Computed values of band gap and formation energy for crystals of space group C2/c

For 12 crystals of space group C2/c, the band gap and formation energy were calculated with PBE, using GPAW, and the results are collected in the following table. It should be kept in mind that the mean atomic mass depends only on the formula and is not a computed result.

| crystal | band gap (eV) | formation energy (eV/atom) | mean atomic mass (u) |
|---|---|---|---|
| CaMn2O4 | 1.2 | -2.04 | 30.6 |
| In2AuSn2 | 0.0 | -0.10 | 132.8 |
| KFeTe2 | 0.3 | -0.48 | 87.5 |
| Li5HfP3 | 1.0 | -0.82 | 34.0 |
| Li5TiP3 | 0.7 | -0.78 | 19.5 |
| Y2C2N4O | 3.5 | -1.29 | 30.4 |
| AgAsO3 | 0.8 | -0.77 | 46.2 |
| MgTiO3 | 3.9 | -2.87 | 24.0 |
| TiSiGe | 0.0 | -0.47 | 49.5 |
| In2PtBi2 | 0.0 | -0.19 | 168.5 |
| Li5ZrP3 | 0.9 | -0.82 | 24.3 |
| V2O5 | 1.3 | -2.15 | 26.0 |

Along Li5TiP3 0.7 eV, Li5ZrP3 0.9 eV, Li5HfP3 1.0 eV, where one element moves down its group while the rest is kept fixed, the band gap increases steadily. On the whole, a larger band gap is accompanied by a lower formation energy, though some exceptions occur.

The trend does not hold for Y2C2N4O and CaMn2O4: although Y2C2N4O has the larger band gap of the two (3.5 eV against 1.2 eV), its formation energy of -1.29 eV/atom is higher than the -2.04 eV/atom of CaMn2O4. Averaged over the 5 crystals that contain oxygen, the band gap comes to 2.1 eV, against 0.4 eV for the crystals that do not.